## Table of Fermi velocities: crystals that contain nitrogen

Below are Fermi velocities for 7 crystals that contain nitrogen. The values come from PBE calculations run in SIESTA. These calculations used structures already relaxed with LDA. Unlike the other columns, the mean atomic mass needs no calculation. The formula fixes it.

| crystal | structure | mean Fermi velocity (×10⁵ m/s) | mean atomic mass (u) |
|---|---|---|---|
| TiMoN2 | P-6m2 | 2.738 | 43.0 |
| ZrTiN2 | R-3m | 7.011 | 41.8 |
| WN | WC type | 7.484 | 98.9 |
| HfWN2 | P-6m2 | 2.754 | 97.6 |
| HfMoCN | P3m1 | 3.653 | 75.1 |
| TiMoN2 | P-3m1 | 3.730 | 43.0 |
| ZrHfN2 | P-6m2 | 6.470 | 74.4 |

Here the Fermi velocity varies without a clear connection to the mean atomic mass. With mean atomic mass values of 75.1 u and 74.4 u, HfMoCN and ZrHfN2 are almost alike. In Fermi velocity they are not: 3.653 ×10⁵ m/s against 6.470 ×10⁵ m/s.

The Fermi velocity ranges from 2.738 ×10⁵ m/s for TiMoN2 (P-6m2) to 7.484 ×10⁵ m/s for WN. Split the table into the 3 crystals that contain molybdenum and the rest. The mean Fermi velocity is 3.374 ×10⁵ m/s in the first group and 5.930 ×10⁵ m/s in the second.